## Calculated formation energy, mean nearest-neighbour distance and density of crystals of space group Imma

The table lists the formation energy, mean nearest-neighbour distance and density of 13 crystals of space group Imma, which we calculate with MACE-MPA-0 in MACE.

| crystal | formation energy (eV/atom) | mean nearest-neighbour distance (Å) | density (g/cm³) |
|---|---|---|---|
| MgAl2O4 | -3.08 | 1.861 | 3.5 |
| Mg2SnO4 | -2.42 | 2.042 | 4.6 |
| ZrHfS3O | -1.86 | 2.322 | 5.4 |
| SrSnO3 | -2.38 | 2.170 | 6.1 |
| PbSnS2 | -0.47 | 2.954 | 6.2 |
| LaAlO3 | -3.47 | 2.031 | 6.4 |
| LaLuZr2O7 | -3.60 | 2.156 | 6.6 |
| ZrNbN2 | -1.34 | 2.260 | 7.6 |
| LaMnFe | 0.13 | 2.786 | 7.8 |
| CoNi | 0.01 | 2.491 | 8.9 |
| Hf2SiN4 | -1.24 | 2.012 | 9.0 |
| ZrTaC2 | -0.80 | 2.269 | 10.2 |
| HfNbN2 | -1.40 | 2.229 | 10.9 |

The formation energy spans from -3.60 eV/atom for LaLuZr2O7 to 0.13 eV/atom for LaMnFe. The table shows a tendency for the formation energy to increase with the mean nearest-neighbour distance. SrSnO3 departs from this tendency. Its mean nearest-neighbour distance is larger than that of Hf2SiN4 (2.170 Å against 2.012 Å), but its formation energy is lower (-2.38 eV/atom against -1.24 eV/atom). ZrHfS3O and ZrNbN2 contradict the tendency too. The mean nearest-neighbour distance is 2.322 Å for ZrHfS3O and 2.260 Å for ZrNbN2, so ZrHfS3O has the larger mean nearest-neighbour distance, yet the formation energy of ZrHfS3O, at -1.86 eV/atom, is lower than the value of -1.34 eV/atom for ZrNbN2. The mean nearest-neighbour distance barely separates LaAlO3 (2.031 Å) from Hf2SiN4 (2.012 Å), while the formation energy does: -3.47 eV/atom against -1.24 eV/atom.